# Crystals of space group P3m1: density, formation energy and mean nearest-neighbour distance

The table below lists the density, formation energy and mean nearest-neighbour distance of 12 crystals of space group P3m1, all calculated with vdW-DF-C09 in SIESTA 5.4.2.

```
crystal      density (g/cm³)  formation energy (eV/atom)  mean nearest-neighbour distance (Å)
MgZnO2                   4.2                      -2.212                                1.983
GaIn2Se4                 5.2                      -0.474                                2.609
Ga2In4Sb5As              5.5                      -0.066                                2.710
GaIn7GeSe7               5.6                      -0.355                                2.660
ZrGaIn7Se7               5.7                      -0.393                                2.656
GaGe2SbSe5               5.7                      -0.345                                2.749
BaCd2TeC                 6.6                      -0.014                                2.599
TaNbP2                   7.4                      -0.120                                2.410
WMoSe4                   8.3                      -0.401                                2.566
ReWSe2S2                 8.8                      -0.535                                2.456
Ag9Sn5                   9.0                       0.099                                2.917
TaVC                    11.0                      -0.580                                2.086
```

The highest formation energy in the table belongs to Ag9Sn5 (0.099 eV/atom), the lowest to MgZnO2 (-2.212 eV/atom). As a broad tendency, the crystals with the higher formation energy are also those with the larger mean nearest-neighbour distance, but the tendency admits exceptions. TaNbP2 is an exception: its formation energy is higher than that of GaIn2Se4 (-0.120 eV/atom against -0.474 eV/atom), yet its mean nearest-neighbour distance is smaller, 2.410 Å against 2.609 Å. Another departure concerns BaCd2TeC and GaIn7GeSe7. Although BaCd2TeC has the higher formation energy of the two, -0.014 eV/atom as opposed to -0.355 eV/atom, it shows the smaller mean nearest-neighbour distance: 2.599 Å against 2.660 Å for GaIn7GeSe7.